**A table of formation energy, mean nearest-neighbour distance and density for crystals of three elements**

Take 8 crystals of three elements. Their formation energy, mean nearest-neighbour distance and density were worked out with r2SCAN+D3(BJ) in the unnamed code, and that is what the table shows. Unlike the other columns, the mean atomic mass follows from the formula alone.

```
crystal,formation energy (eV/atom),mean nearest-neighbour distance (Å),density (g/cm³),mean atomic mass (u)
TaMoN2 (P-6m2),-0.88,2.196,12.23,76.2
ZrSnTe4 (P2/m),-0.56,2.913,6.16,120.1
Ti4Te5S3 (Cm),-1.10,2.550,5.22,77.1
VMoN2 (P-6m2),-0.96,2.095,7.89,43.7
NbMoN2 (P-6m2),-0.90,2.188,8.69,54.2
Hf4Te5S3 (Cm),-1.30,2.675,7.11,120.7
WMoN2 (P-6m2),-0.36,2.163,12.70,77.0
BaTiS3 (P4mm),-2.00,2.533,4.21,56.3
```

WMoN2 comes out with the highest density in the table, 12.70 g/cm³, while BaTiS3 has the lowest, 4.21 g/cm³. The density and the formation energy go the same way on the whole, in that the higher the one, the higher the other, as a rule rather than without fail.

Compare VMoN2 with ZrSnTe4. The density is higher for VMoN2 (7.89 g/cm³ against 6.16 g/cm³), but the formation energy of VMoN2 is lower (-0.96 eV/atom against -0.56 eV/atom). The 4 crystals that contain molybdenum have a mean density of 10.38 g/cm³, while the others average 5.67 g/cm³. The series VMoN2 7.89 g/cm³, NbMoN2 8.69 g/cm³, TaMoN2 12.23 g/cm³ swaps a single element for the next one down its group, and the density goes up each time.